The table lists formation energy and effective electron mass for 9 crystals of four elements. All values were calculated with r2SCAN in GPAW.

\begin{tabular}{lrrr}
\hline
crystal & structure & formation energy (eV/atom) & electron mass (mₑ) \\
\hline
KNaNiF6 & F-43m & -2.40 & 2.179 \\
RbKSnI6 & Pc & -1.18 & 0.645 \\
HfZnCu2S4 & I-4 & -0.97 & 0.592 \\
Sc4AlIn3N8 & Pm & -1.17 & 0.466 \\
MgGeAsP & I2\_12\_12\_1 & -0.38 & 0.402 \\
ZrHfSn2S8 & C2/m & -1.12 & 0.252 \\
In2CdSe3S & P1 & -0.75 & 0.163 \\
Zn3CdTe2S2 & Cmm2 & -0.69 & 0.147 \\
Cd4Te2SeS & Pm & -0.64 & 0.102 \\
\hline
\end{tabular}

KNaNiF6 has the largest effective electron mass, at 2.179 mₑ. Cd4Te2SeS has the smallest, at 0.102 mₑ. There is a tendency here. A higher formation energy mostly means a smaller effective electron mass.

MgGeAsP and In2CdSe3S are one exception. The formation energy of MgGeAsP is higher (−0.38 eV/atom against −0.75 eV/atom). But its effective electron mass is larger (0.402 mₑ against 0.163 mₑ). The mean effective electron mass is 0.251 mₑ for the 5 crystals that contain sulfur, and 0.923 mₑ for the others.